Below are 7 crystals that contain aluminium. For each one, VASP calculations at the PBE level give the volume per atom, effective hole mass and band gap shown.

```json
[
  {"crystal": "LuAl3O6", "structure": "Cm", "volume per atom (Å³)": 11.03, "hole mass (mₑ)": 3.55, "band gap (eV)": 4.01},
  {"crystal": "ScAlO3", "structure": "R-3c", "volume per atom (Å³)": 9.71, "hole mass (mₑ)": 0.93, "band gap (eV)": 3.94},
  {"crystal": "AlBiO3", "structure": "R3m", "volume per atom (Å³)": 11.54, "hole mass (mₑ)": 1.40, "band gap (eV)": 2.54},
  {"crystal": "AlBiO3", "structure": "R-3c", "volume per atom (Å³)": 11.07, "hole mass (mₑ)": 1.05, "band gap (eV)": 2.50},
  {"crystal": "ScAl2Ga2N5", "structure": "P1", "volume per atom (Å³)": 9.65, "hole mass (mₑ)": 0.57, "band gap (eV)": 1.91},
  {"crystal": "Al4As3P", "structure": "I-42m", "volume per atom (Å³)": 22.83, "hole mass (mₑ)": 0.26, "band gap (eV)": 1.40},
  {"crystal": "Al3In2As3P2", "structure": "Cm", "volume per atom (Å³)": 24.56, "hole mass (mₑ)": 0.20, "band gap (eV)": 1.09}
]
```

As the band gap rises, the effective hole mass tends to rise too. The tendency breaks for ScAlO3 and AlBiO3 (R3m). With 3.94 eV against 2.54 eV, the band gap of ScAlO3 is larger, yet its effective hole mass (0.93 mₑ) is smaller than that of AlBiO3 (R3m) (1.40 mₑ).

LuAl3O6 and ScAlO3 have nearly the same band gap (4.01 eV and 3.94 eV) but clearly different effective hole masses: 3.55 mₑ and 0.93 mₑ. Of all entries, LuAl3O6 shows the largest effective hole mass (3.55 mₑ) and Al3In2As3P2 the smallest (0.20 mₑ). Averaged over the 4 crystals that contain oxygen, the effective hole mass comes to 1.73 mₑ. The other crystals give a mean of 0.34 mₑ.